## Point defects in crystals that contain bismuth compared by defect formation energy, outward shift of the neighbours and maximum shift of a host atom

Below are defect formation energy, outward shift of the neighbours and maximum shift of a host atom of 12 point defects in crystals that contain bismuth, calculated with PBE using VASP.

| crystal | crystal structure | defect | defect formation energy (eV) | mean outward shift of neighbours (Å) | max. shift of a host atom (Å) |
|---|---|---|---|---|---|
| BiSbAs2O10 | P-1 | Sb-on-As antisite, cell of 28 atoms | 0.525 | 0.17 | 0.20 |
| Bi7AsSe4 | P3m1 | As-on-Bi antisite (site 2 of 7), cell of 36 atoms | 0.146 | −0.06 | 0.10 |
| Bi13O20 | I23 | Bi vacancy (4-fold site), cell of 32 atoms | 5.187 | 0.82 | 0.82 |
| TlBi2 | P6/mmm | Bi vacancy, cell of 35 atoms | 0.373 | −0.03 | 0.16 |
| PdPtBiSb | P3m1 | Pt-on-Bi antisite, cell of 36 atoms | 0.983 | −0.12 | 0.19 |
| ZnSnBi2 | R3m | Bi vacancy (next to 3 Sn and 1 Zn), cell of 27 atoms | 1.458 | −0.36 | 0.61 |
| InBi2SbTe6 | – | Bi vacancy (site 1 of 2), sheet, cell of 19 atoms | 1.874 | −0.02 | 1.69 |
| RbTl2Bi | I4/mmm | Tl vacancy, −0.8% biaxial strain in the (001) plane, cell of 31 atoms | 0.157 | −0.15 | 0.43 |
| Bi3SbTe6 | – | Te vacancy (site 5 of 6), sheet, cell of 19 atoms | 1.319 | −0.07 | 0.21 |
| SnBiSbTe4 | – | Te-on-Bi antisite, sheet, cell of 28 atoms | 1.286 | 0.09 | 0.28 |
| LiTi2BiO6 | Pmm2 | O vacancy (next to 2 Li and 2 Ti), cell of 29 atoms | 6.012 | 0.11 | 0.29 |
| BiSbTe3 | – | Bi-on-Te antisite (next to 2 Bi and 1 Sb), sheet, cell of 20 atoms | 1.097 | −0.09 | 0.11 |

The Bi vacancy in InBi2SbTe6 has the largest maximum shift of a host atom (1.69 Å), the As-on-Bi antisite in Bi7AsSe4 the smallest (0.10 Å). A higher defect formation energy usually goes with a larger maximum shift of a host atom. One exception is the Bi-on-Te antisite in BiSbTe3. Its defect formation energy is higher than that of the Tl vacancy in RbTl2Bi (1.097 eV vs 0.157 eV), but its maximum shift of a host atom is smaller (0.11 Å vs 0.43 Å). Defect energies here are for neutral defects, with atoms exchanged with the pure elements.